For 11 sheets that contain bismuth, the electron affinity and ionisation energy were calculated with HSE06, using VASP. The results are given in the following table. Structural relaxation had been carried out separately, with PBE, prior to these calculations.

| crystal | electron affinity (eV) | ionisation energy (eV) |
|---|---|---|
| Bi2S3 | 5.204 | 6.92 |
| BiSbS3 | 5.051 | 6.33 |
| Bi3Sb3Se5S4 | 4.934 | 6.09 |
| InGeBiSe4 | 4.851 | 6.04 |
| Bi3Sb3Se8S | 4.881 | 6.02 |
| Bi2Te2Se | 4.543 | 5.89 |
| Bi2Te3 | 4.423 | 5.82 |
| Bi3SbTe3Se3 | 4.792 | 5.70 |
| Bi2Sb2Te3SeS2 | 4.669 | 5.67 |
| GeBi2Te4 | 4.212 | 5.57 |
| Bi2SeS2 | 3.672 | 5.54 |

A tendency was apparent for the ionisation energy to be higher in crystals whose electron affinity was larger. A comparison of Bi3SbTe3Se3 and Bi2Te2Se gave a contrary result: Bi3SbTe3Se3 had a larger electron affinity (4.792 eV, against 4.543 eV for Bi2Te2Se), but its ionisation energy was lower (5.70 eV, against 5.89 eV). Bi2Sb2Te3SeS2 and Bi2Te3 also departed from the tendency: the electron affinity of Bi2Sb2Te3SeS2 was larger (4.669 eV compared with 4.423 eV), but its ionisation energy (5.67 eV) was lower than the ionisation energy of Bi2Te3 (5.82 eV). Among these crystals, Bi2SeS2 had the lowest ionisation energy (5.54 eV) and Bi2S3 the highest (6.92 eV).